A comparison of carbon-doped crystals by maximum gap near the Fermi level and maximum atomic spin moment

For this report I calculated the maximum gap near the Fermi level and maximum atomic spin moment of 10 carbon-doped crystals with HSE06@PBE, using GPAW, and the results are collected in the table. The atomic positions and cell shapes come from a relaxation that I had done before with r2SCAN.

| crystal | crystal structure | defect | max. gap near the Fermi level (eV) | max. spin moment of an atom (μB) |
|---|---|---|---|---|
| Si2GeN4 | P2_1/m | C-doped, cell of 28 atoms | 2.6 | 0.23 |
| Al5InN6 | Cm | C-doped, cell of 36 atoms | 2.3 | 0.18 |
| Al4GaInN6 | Cm | C-doped, cell of 48 atoms | 2.1 | 0.18 |
| Ge3N4 | P31c | C-doped, cell of 28 atoms | 2.0 | 0.25 |
| Si3Ge3N8 | P-6 | C-doped, cell of 28 atoms | 1.9 | 0.23 |
| Ge3Sn3N8 | P-6 | C-doped, cell of 28 atoms | 1.7 | 0.24 |
| Li4HN | I4_1/a | C-doped, cell of 60 atoms | 1.5 | 0.21 |
| Sn3N4 | P31c | C-doped, cell of 28 atoms | 1.4 | 0.25 |
| Sr2BrN | R-3m | C-doped, cell of 28 atoms | 1.4 | 0.20 |
| AlBN2 | Pm | C-doped, cell of 32 atoms | 1.3 | 0.19 |

For these crystals, knowing the maximum atomic spin moment does not tell me much about the maximum gap near the Fermi level. For the 3 crystals that contain aluminium, I got a mean maximum atomic spin moment of 0.18 μB, compared with 0.23 μB for all other crystals in the table.